**Crystals of three elements: calculated maximum atomic spin moment and degree of spin polarisation near the Fermi level**

Calculations with GPAW at the LDA level yielded the maximum atomic spin moment and degree of spin polarisation near the Fermi level reported below for 18 crystals of three elements. The geometries were taken from earlier relaxations performed with PBE. The mean atomic mass given in the table follows from the composition alone and does not depend on the calculations.

```json
[
  {"crystal": "Co2CuRu", "structure": "P-6m2", "max. spin moment of an atom (μB)": 1.15, "mean atomic mass (u)": 70.62, "degree of spin polarisation (%)": 20.7},
  {"crystal": "Fe2NiPt", "structure": "P2/m", "max. spin moment of an atom (μB)": 2.72, "mean atomic mass (u)": 91.37, "degree of spin polarisation (%)": 49.6},
  {"crystal": "MnMoGe2", "structure": "P2_1", "max. spin moment of an atom (μB)": 2.25, "mean atomic mass (u)": 74.04, "degree of spin polarisation (%)": 3.0},
  {"crystal": "NbCrC2", "structure": "R-3m", "max. spin moment of an atom (μB)": 1.32, "mean atomic mass (u)": 42.23, "degree of spin polarisation (%)": 35.1},
  {"crystal": "Co2NiRh", "structure": "Pmm2", "max. spin moment of an atom (μB)": 1.81, "mean atomic mass (u)": 69.87, "degree of spin polarisation (%)": 34.3},
  {"crystal": "CrMoN2", "structure": "P4/mmm", "max. spin moment of an atom (μB)": 2.16, "mean atomic mass (u)": 43.99, "degree of spin polarisation (%)": 13.5},
  {"crystal": "Fe3RhN", "structure": "Pm-3m", "max. spin moment of an atom (μB)": 2.37, "mean atomic mass (u)": 56.89, "degree of spin polarisation (%)": 18.6},
  {"crystal": "CoNi3B2", "structure": "Fmm2", "max. spin moment of an atom (μB)": 0.49, "mean atomic mass (u)": 42.77, "degree of spin polarisation (%)": 14.1},
  {"crystal": "Fe2CoNi", "structure": "P4/mmm", "max. spin moment of an atom (μB)": 2.65, "mean atomic mass (u)": 57.33, "degree of spin polarisation (%)": 76.0},
  {"crystal": "NiCu3Pt2", "structure": "P-3m1", "max. spin moment of an atom (μB)": 0.67, "mean atomic mass (u)": 106.58, "degree of spin polarisation (%)": 48.8},
  {"crystal": "HfFeGe", "structure": "P-62m", "max. spin moment of an atom (μB)": 0.69, "mean atomic mass (u)": 102.32, "degree of spin polarisation (%)": 27.1},
  {"crystal": "FeCoNi", "structure": "I4mm", "max. spin moment of an atom (μB)": 2.48, "mean atomic mass (u)": 57.82, "degree of spin polarisation (%)": 66.9},
  {"crystal": "FeCo2Pd", "structure": "P4mm", "max. spin moment of an atom (μB)": 2.69, "mean atomic mass (u)": 70.03, "degree of spin polarisation (%)": 60.4},
  {"crystal": "MnNiGe", "structure": "P6_3/mmc", "max. spin moment of an atom (μB)": 2.56, "mean atomic mass (u)": 62.09, "degree of spin polarisation (%)": 14.8},
  {"crystal": "VGe2B", "structure": "R3m", "max. spin moment of an atom (μB)": 2.04, "mean atomic mass (u)": 51.75, "degree of spin polarisation (%)": 15.1},
  {"crystal": "VNiSi", "structure": "half-Heusler", "max. spin moment of an atom (μB)": 0.70, "mean atomic mass (u)": 45.91, "degree of spin polarisation (%)": 75.9},
  {"crystal": "MgCo4Ge", "structure": "P-6m2", "max. spin moment of an atom (μB)": 1.25, "mean atomic mass (u)": 55.44, "degree of spin polarisation (%)": 59.5},
  {"crystal": "TaCrC2", "structure": "R-3m", "max. spin moment of an atom (μB)": 1.44, "mean atomic mass (u)": 64.24, "degree of spin polarisation (%)": 33.2}
]
```

The largest maximum atomic spin moment in the table is found for Fe2NiPt, at 2.72 μB, and the smallest for CoNi3B2, at 0.49 μB. No systematic connection between the degree of spin polarisation near the Fermi level and the maximum atomic spin moment is apparent in these data. Averaged over the 6 crystals that contain iron, the maximum atomic spin moment is 2.27 μB, compared with 1.49 μB for the others.